Films that contain aluminium and their calculated ionisation energy and band gap

The following data cover 10 films that contain aluminium. For each crystal they give the ionisation energy and band gap, calculated with r2SCAN in VASP. All calculations start from structures that had been relaxed with PBEsol.

```
crystal          crystal structure                    film  ionisation energy (eV)  band gap (eV)
Al4InAs2P3(100)               Imm2                   6.0 Å                   5.518            0.5
AlHO2(010)                    Pnma                   7.1 Å                   6.820            4.6
AlGa4As5(100)                  I-4                  18.0 Å                   4.668            1.0
Al2B2PN3(010)                   Cm                   5.4 Å                   5.056            2.3
Al4GaP5(11-20)                 R3m                   5.8 Å                   5.789            0.6
Al2O3(0001)                   R-3c                  13.0 Å                   6.969            5.7
InAlN2(010)                 Pmc2_1                  17.3 Å                   5.322            1.4
AlP(110)               zinc blende                   5.8 Å                   5.789            0.6
AlN(110)                         –  9 Å, Al at the surface                   4.709            1.4
Al2PN(11-20)                   R3m                  10.3 Å                   5.076            1.2
```

Al2O3(0001) shows the largest band gap in the table, with 5.7 eV. Al4InAs2P3(100) lies at the other end, with 0.5 eV. The band gap and the ionisation energy do not appear to be related in any clear way in these data.